Band gaps of crystals of two elements

Listed below are the band gaps of 12 crystals of two elements. The values were calculated with the unnamed plane-wave code at the r2SCAN+rVV10 level. The mean atomic mass is not a calculated result but follows directly from the chemical formula.

```
crystal               band gap (eV)  mean atomic mass (u)
MgO (P3m1)                      4.2                    20
CoBr2 (CdI2 type)               1.5                    73
NiBr2 (R-3m)                    1.7                    73
SiSe2 (Ibam)                    2.0                    62
MnBr2 (R-3m)                    2.5                    72
In2Se3 (P6_1)                   1.5                    93
PbO2 (CdI2 type)                0.5                    80
KI (zinc blende)                4.4                    83
MoS2 (P-6m2)                    1.1                    53
TiTe2 (CdI2 type)               0.0                   101
CrB2 (AlB2 type)                0.0                    25
Li2Se (antifluorite)            3.4                    31
```

The mean atomic masses are not ordered in any evident manner by the band gaps.